**Computed band gap, density and mean nearest-neighbour distance for crystals that contain scandium**

For each of 8 crystals that contain scandium, the table gives the band gap, density and mean nearest-neighbour distance, computed with r2SCAN using the VASP 6.6.1 code.

| crystal | structure | band gap (eV) | density (g/cm³) | mean nearest-neighbour distance (Å) |
|---|---|---|---|---|
| Na3ScBr4F2 | I4/mmm | 3.98 | 2.2 | 2.44 |
| Na3ScI4F2 | I4/mmm | 3.01 | 2.5 | 2.58 |
| YSc2Al3N6 | Amm2 | 1.30 | 4.5 | 2.05 |
| ScAlGa2N4 | Pm | 3.21 | 4.7 | 1.93 |
| LaSc2BiO6 | P4/mmm | 2.19 | 6.7 | 2.19 |
| ScZr5GaTe2 | Amm2 | 0.00 | 7.0 | 2.85 |
| ScBiO3 | R-3c | 2.32 | 7.6 | 2.14 |
| Th3ScAs4 | Pm-3m | 0.00 | 8.3 | 2.97 |

As a loose trend, the density is lower in those crystals whose band gap is larger. The comparison of ScBiO3 with YSc2Al3N6 goes against the trend. With 2.32 eV to 1.30 eV, ScBiO3 has the larger band gap, but with 7.6 g/cm³ to 4.5 g/cm³, its density is the higher of the two.

Whether all of these crystals can be made is a question that calculations of this sort leave open. Some have never existed outside a computer.